### Crystals that contain silicon: minimum direct gap and density

For this report I calculated the minimum direct gap and density of 12 crystals that contain silicon, using LDA in GPAW, and the results are gathered in the table below. It should be said that the mean atomic mass is taken from the formula and is not an output of the calculations.

```json
[
  {"crystal": "Si3SnO8 (Cmmm)", "minimum direct gap (eV)": 3.69, "mean atomic mass (u)": 27.58, "density (g/cm³)": 5.266},
  {"crystal": "Sr2Si (antifluorite)", "minimum direct gap (eV)": 0.20, "mean atomic mass (u)": 67.78, "density (g/cm³)": 3.249},
  {"crystal": "SiGe (wurtzite)", "minimum direct gap (eV)": 0.41, "mean atomic mass (u)": 50.36, "density (g/cm³)": 3.999},
  {"crystal": "Zr3SiO8 (R-3m)", "minimum direct gap (eV)": 3.41, "mean atomic mass (u)": 35.81, "density (g/cm³)": 5.905},
  {"crystal": "SiSn3O8 (R-3)", "minimum direct gap (eV)": 1.76, "mean atomic mass (u)": 42.68, "density (g/cm³)": 7.237},
  {"crystal": "HfPdSi (half-Heusler)", "minimum direct gap (eV)": 1.43, "mean atomic mass (u)": 104.33, "density (g/cm³)": 9.808},
  {"crystal": "SiGe (Pmma)", "minimum direct gap (eV)": 0.47, "mean atomic mass (u)": 50.36, "density (g/cm³)": 3.995},
  {"crystal": "SiGeSn2O8 (Cmm2)", "minimum direct gap (eV)": 1.79, "mean atomic mass (u)": 38.84, "density (g/cm³)": 6.428},
  {"crystal": "SiGe3 (P-4m2)", "minimum direct gap (eV)": 0.55, "mean atomic mass (u)": 61.49, "density (g/cm³)": 4.727},
  {"crystal": "TaAlSi2O8 (I-4m2)", "minimum direct gap (eV)": 4.41, "mean atomic mass (u)": 32.67, "density (g/cm³)": 5.681},
  {"crystal": "SiSn (R-3m)", "minimum direct gap (eV)": 0.46, "mean atomic mass (u)": 73.40, "density (g/cm³)": 4.679},
  {"crystal": "Si3Ge4Sn (P-43m)", "minimum direct gap (eV)": 0.23, "mean atomic mass (u)": 61.69, "density (g/cm³)": 4.563}
]
```

The density ranges from 3.249 g/cm³ for Sr2Si up to 9.808 g/cm³ for HfPdSi. Crystals whose minimum direct gap is larger mostly turn out to have a higher density as well. Si3SnO8 and HfPdSi are a case where the tendency fails, since Si3SnO8 has the larger minimum direct gap (3.69 eV compared with 1.43 eV) but a density that is lower (5.266 g/cm³ compared with 9.808 g/cm³).